The following table gives elastic constant C11, maximum zone-centre phonon frequency without LO shift and elastic constant C44 for 15 crystals that contain niobium, as calculated by VASP at the PBEsol level.

\begin{tabular}{lrrr}
\hline
crystal & C11 (GPa) & max. phonon at Γ, no LO shift (cm⁻¹) & C44 (GPa) \\
\hline
TaNb (P4/nmm) & 280.6 & 218.36 & 43.85 \\
NbRe2 (CdI2 type) & 493.3 & 239.21 & 140.27 \\
NbCoPb (half-Heusler) & 288.9 & 242.94 & 51.77 \\
NbReW2 (P4mm) & 506.1 & 245.04 & 132.21 \\
NbV2W (Heusler) & 327.4 & 272.15 & 27.24 \\
TiNb3N4 (Pm-3m) & 694.4 & 507.28 & 111.81 \\
Ba2ZrNbO6 (P4/mmm) & 340.2 & 648.42 & 81.83 \\
NbVC (P3m1) & 428.8 & 653.98 & 18.36 \\
NbO2 (rutile) & 337.9 & 662.51 & 92.31 \\
Ta5NbN6 (P-62m) & 558.7 & 711.44 & 202.85 \\
Nb6C5N (P-31m) & 571.2 & 730.32 & 92.80 \\
K2TaNbO6 (P4/mmm) & 354.1 & 819.46 & 97.11 \\
K3Ta2NbO9 (P4/mmm) & 443.3 & 829.78 & 97.91 \\
NaNbO3 (R3c) & 214.0 & 904.59 & 42.36 \\
Na2NbVO6 (Fm-3m) & 356.8 & 916.52 & 83.42 \\
\hline
\end{tabular}

Crystals with a higher elastic constant C11 tend to have a higher elastic constant C44. One exception: elastic constant C11 is 428.8 GPa for NbVC and 288.9 GPa for NbCoPb, while elastic constant C44 is 18.36 GPa for NbVC and 51.77 GPa for NbCoPb, so the elastic constant C44 of NbVC is lower despite its higher elastic constant C11.